The elastic constant C13 and band gap of 7 crystals that contain cadmium follow. They were calculated with VASP 6.6.1, using r2SCAN+rVV10.

```
crystal	C13 (GPa)	band gap (eV)
HgCdTe2 (P4/mmm)	36.24	0.000
MgCdHgSe3 (P3m1)	37.33	0.633
MgCdHgTe3 (P3m1)	28.05	0.675
Cd4Se3S (P3m1)	41.61	1.090
MgCdHgS3 (P3m1)	44.69	1.100
CdTe (wurtzite)	28.84	1.210
CdH2O2 (P-3m1)	31.28	2.177
```

CdH2O2 has the largest band gap in the table, 2.177 eV. HgCdTe2 has the smallest band gap, 0.000 eV. There is no clear link between the elastic constant C13 and the band gap in these data. For the 4 crystals that contain mercury, the band gap averages 0.602 eV. The remaining crystals average 1.492 eV.